**Calculated effective electron mass and lattice parameter c of crystals of space group R-3c**

The table below gives the effective electron mass and lattice parameter c of 13 crystals of space group R-3c, all calculated with PBE in the unnamed code.

| crystal | electron mass (mₑ) | c (Å) |
|---|---|---|
| LuScO3 | 0.6 | 14.7357 |
| AlInO3 | 0.3 | 13.0290 |
| LuInO3 | 0.3 | 15.0603 |
| GaInO3 | 0.2 | 13.4029 |
| Rh2O3 | 2.6 | 14.0228 |
| GaBiO3 | 0.5 | 13.3509 |
| LaGaO3 | 0.5 | 13.4611 |
| Co2O3 | 3.4 | 13.0205 |
| ScBS3 | 0.9 | 18.8844 |
| ScAlO3 | 2.1 | 12.6112 |
| ScInO3 | 0.3 | 14.2623 |
| ScGaO3 | 0.4 | 14.6938 |
| LiBiO3 | 0.5 | 14.4517 |

Across the table, the lattice parameter c does not follow the effective electron mass in any evident way. The effective electron mass decreases steadily along the series ScAlO3 2.1 mₑ, ScGaO3 0.4 mₑ, ScInO3 0.3 mₑ, in which one element is replaced by the next below it in its group.